## Computed band gaps of crystals of space group R-3m

The following table reports calculated values of the band gaps for 7 crystals of space group R-3m, obtained at the G0W0@PBE level in VASP. Before these calculations, all structures were relaxed using PBE. The column of mean atomic masses derives from the formulas and not from the calculations.

| crystal | band gap (eV) | mean atomic mass (u) |
|---|---|---|
| Sr2SeO | 3.48 | 68 |
| HfSnO4 | 3.17 | 60 |
| GaP | 1.30 | 50 |
| CuScO2 | 3.49 | 35 |
| SrCN2 | 4.95 | 32 |
| CaCN2 | 5.41 | 20 |
| MgCN2 | 6.14 | 16 |

The largest band gap in the set belongs to MgCN2 (6.14 eV), and the smallest to GaP (1.30 eV). In most of these crystals a larger band gap is matched by a lower mean atomic mass, although this holds as a tendency rather than a rule.

One pair that goes against it is Sr2SeO and GaP. Although Sr2SeO has the larger band gap, 3.48 eV compared with 1.30 eV, its mean atomic mass of 68 u is higher than the 50 u of GaP. Those 3 crystals in the table that contain carbon show a mean band gap of 5.50 eV, the rest one of 2.86 eV. In the sequence MgCN2 6.14 eV, CaCN2 5.41 eV, SrCN2 4.95 eV, which differs only in one element taken from successive rows of a group, the band gap decreases monotonically. Although the band gaps of Sr2SeO (3.48 eV) and CuScO2 (3.49 eV) are almost equal, their mean atomic masses differ markedly, at 68 u and 35 u.